For 12 point defects in crystals that contain bromine, the table reports the maximum atomic spin moment and gap between filled and empty levels. All entries come from HSE06 calculations that we run in VASP. A preceding relaxation with r2SCAN provides the crystal structures used here.

```
crystal,crystal structure,defect,max. spin moment of an atom (μB),gap between filled and empty levels (eV)
CsVBr3,P6_3/mmc,"Br vacancy, cell of 29 atoms",2.853,2.3
CsCdBr3,cubic perovskite,25% Au,0.369,0.8
Mg2VBr6,P-31m,16.7% Se,2.393,1.7
KZn2BBr2O3,R32,"B vacancy, cell of 35 atoms",0.775,1.1
Na6BrClO2,Fm-3m,"Na vacancy, cell of 39 atoms",0.418,0.6
CaBr2,–,"Br vacancy, sheet, cell of 35 atoms",0.090,1.7
Rb2SnBr3Cl3,Fmm2,"Cl interstitial, cell of 37 atoms",0.507,1.6
NiBr2,–,"Te-doped, sheet, cell of 36 atoms",1.596,0.8
CdBr2,–,"Au-doped, sheet, cell of 36 atoms",0.401,1.6
Mg4AsBr3Cl2,P-62m,12.5% Cu,0.369,1.2
MnSbS2Br,C2/m,16.7% Cr,4.536,1.4
LaBr3,P6_3/m,"Br vacancy, cell of 23 atoms",0.179,1.0
```

The maximum atomic spin moment ranges from 0.090 μB for the Br vacancy in CaBr2 to 4.536 μB for MnSbS2Br with 16.7% Cr. Across the table, the gap between filled and empty levels gives no clear indication of the maximum atomic spin moment.